# Calculated effective electron mass and mean nearest-neighbour distance of crystals of space group P4/mmm

The table below gives the calculated effective electron mass and mean nearest-neighbour distance of 11 crystals of space group P4/mmm, obtained with PBEsol in VASP. Calculations of this kind do not show whether all of these crystals can be made, and some exist only on paper.

```
crystal,electron mass (mₑ),mean nearest-neighbour distance (Å)
Cs2MgPbBr6,0.42,2.95
Li4BrCl3,0.42,2.84
Ca6AsPN2,0.25,2.54
LaH2F,0.92,2.30
Sr2Zr3SnO9,0.87,2.23
BaSr2Sn3O9,0.19,2.20
Ca2HfSnO6,0.32,2.18
RbKMg2F6,0.48,2.17
CsLiNb2O6,0.38,2.17
SrLi2TaNbO7,0.41,2.03
Cs2SrV4O12,2.20,1.89
```

Knowing the mean nearest-neighbour distance of a crystal here says little about its effective electron mass. Cs2MgPbBr6 has the largest mean nearest-neighbour distance in the table (2.95 Å), and Cs2SrV4O12 the smallest mean nearest-neighbour distance (1.89 Å).